Calculated distance to the site's neighbours and change in volume per atom of point defects in crystals that contain lead

The table lists the distance to the site's neighbours and change in volume per atom of 14 point defects in crystals that contain lead, calculated with SevenNet-0 in SevenNet 0.13.0.

```json
[
  {"crystal": "Pb6Se5S", "crystal structure": "P2/m", "defect": "16.7% In", "mean distance to neighbours (Å)": 2.9693, "change in volume (%)": -2.644},
  {"crystal": "SrCa2MgPb2", "crystal structure": "Pmn2_1", "defect": "12.5% Ga", "mean distance to neighbours (Å)": 3.0910, "change in volume (%)": -1.749},
  {"crystal": "Ta2Pb2O7", "crystal structure": "Fd-3m", "defect": "N-doped, cell of 44 atoms", "mean distance to neighbours (Å)": 2.3116, "change in volume (%)": -0.369},
  {"crystal": "Sn3PbTe4", "crystal structure": "Cmmm", "defect": "In-doped, cell of 32 atoms", "mean distance to neighbours (Å)": 3.1737, "change in volume (%)": -0.227},
  {"crystal": "Al2PbO4", "crystal structure": "Ama2", "defect": "Si-doped, cell of 42 atoms", "mean distance to neighbours (Å)": 1.6452, "change in volume (%)": -0.153},
  {"crystal": "TlPbI3", "crystal structure": "Cmcm", "defect": "Bi-doped, cell of 30 atoms", "mean distance to neighbours (Å)": 3.1483, "change in volume (%)": 0.002},
  {"crystal": "Pb4SeS3", "crystal structure": "I4/mmm", "defect": "Cl-doped, cell of 32 atoms", "mean distance to neighbours (Å)": 3.1450, "change in volume (%)": 0.727},
  {"crystal": "MgPbSeS", "crystal structure": "Cm", "defect": "25% Cl, −1.6% biaxial strain in the (11-20) plane", "mean distance to neighbours (Å)": 2.9404, "change in volume (%)": 0.797},
  {"crystal": "Zr5CuPb3", "crystal structure": "P6_3/mcm", "defect": "Au-doped, cell of 36 atoms", "mean distance to neighbours (Å)": 2.8516, "change in volume (%)": 0.912},
  {"crystal": "Pb4Te2SeS", "crystal structure": "Fmmm", "defect": "25% Cl", "mean distance to neighbours (Å)": 3.2798, "change in volume (%)": 1.179},
  {"crystal": "PbO2", "crystal structure": "P4_2/mnm", "defect": "C-doped, cell of 24 atoms", "mean distance to neighbours (Å)": 2.2796, "change in volume (%)": 1.410},
  {"crystal": "Pb7Te2S5", "crystal structure": "C2/m", "defect": "Sb-doped, cell of 28 atoms", "mean distance to neighbours (Å)": 2.9986, "change in volume (%)": 1.494},
  {"crystal": "Sn4PbSe5", "crystal structure": "I4/mmm", "defect": "10% Cl", "mean distance to neighbours (Å)": 3.1473, "change in volume (%)": 1.746},
  {"crystal": "PbF2", "crystal structure": "fluorite", "defect": "Cl-doped, cell of 24 atoms", "mean distance to neighbours (Å)": 2.7827, "change in volume (%)": 4.411}
]
```

Across the table, the change in volume per atom gave no clear indication of the distance to the site's neighbours. For distance to the site's neighbours, the extremes were Pb4Te2SeS with 25% Cl at 3.2798 Å and Si-doped Al2PbO4 at 1.6452 Å.